Calculated ionisation energy and electron affinity of sheets that contain sulfur

The table lists the ionisation energy and electron affinity of 11 sheets that contain sulfur, calculated with PBE in SIESTA. Structural relaxation had been carried out separately, with PBEsol.

```json
[
  {"crystal": "ZrHf2SeS5", "ionisation energy (eV)": 6.08, "electron affinity (eV)": 5.102},
  {"crystal": "WMoS4", "ionisation energy (eV)": 5.53, "electron affinity (eV)": 5.494},
  {"crystal": "Zr2Hf4Se11S", "ionisation energy (eV)": 5.54, "electron affinity (eV)": 5.044},
  {"crystal": "ZrS2", "ionisation energy (eV)": 6.38, "electron affinity (eV)": 5.311},
  {"crystal": "SnSeS", "ionisation energy (eV)": 6.00, "electron affinity (eV)": 4.976},
  {"crystal": "ZrHf2S6", "ionisation energy (eV)": 6.23, "electron affinity (eV)": 5.130},
  {"crystal": "Zr2Hf4Se7S5", "ionisation energy (eV)": 5.76, "electron affinity (eV)": 5.081},
  {"crystal": "Ga3In3Se4S2", "ionisation energy (eV)": 5.90, "electron affinity (eV)": 3.933},
  {"crystal": "Zr3TeS5", "ionisation energy (eV)": 5.82, "electron affinity (eV)": 5.137},
  {"crystal": "GeSeS", "ionisation energy (eV)": 5.45, "electron affinity (eV)": 5.392},
  {"crystal": "TaNbSe2S2I4", "ionisation energy (eV)": 5.02, "electron affinity (eV)": 3.607}
]
```

At the extremes of ionisation energy stand ZrS2 with 6.38 eV and TaNbSe2S2I4 with 5.02 eV. No clear relation between ionisation energy and electron affinity emerges from the table.